**Crystals of space group I4/m: elastic constant C12, lattice parameter a and minimum optical phonon frequency**

For 8 crystals of space group I4/m, we calculated the elastic constant C12, lattice parameter a and minimum optical phonon frequency with PET-MAD-S 1.6 in UPET 0.3.1, and the results are collected in the table below.

```
crystal    C12 (GPa)   a (Å)  min. optical phonon at Γ (cm⁻¹)
Sc5GeTe4        37.6  9.2358                             61.0
Ba2CaWSe6       38.6  7.2668                             27.3
YSc4N5          77.5  7.2295                            205.4
Sc5PN4          89.1  7.3396                            135.1
Sc4InN5         99.6  7.1550                            173.7
Sc4AlN5        109.4  6.9501                             76.6
Sc4GaN5        123.4  7.0127                             71.6
TaNb4N5        201.6  7.0621                             92.1
```

The elastic constant C12 ranges from 37.6 GPa for Sc5GeTe4 to 201.6 GPa for TaNb4N5. There is a clear tendency for the elastic constant C12 to be lower in crystals whose lattice parameter a is larger. For TaNb4N5 and Sc4AlN5, the trend does not hold: the lattice parameter a is 7.0621 Å for TaNb4N5 and 6.9501 Å for Sc4AlN5, whereas the elastic constant C12 is 201.6 GPa and 109.4 GPa, respectively, so the elastic constant C12 of TaNb4N5 is higher. No consistent direction is found for the elastic constant C12 when one element is replaced by heavier ones of its group: Sc4AlN5 109.4 GPa, Sc4GaN5 123.4 GPa, Sc4InN5 99.6 GPa. The lattice parameter a hardly distinguishes Sc4GaN5 (7.0127 Å) from TaNb4N5 (7.0621 Å), but the elastic constant C12 does, at 123.4 GPa and 201.6 GPa.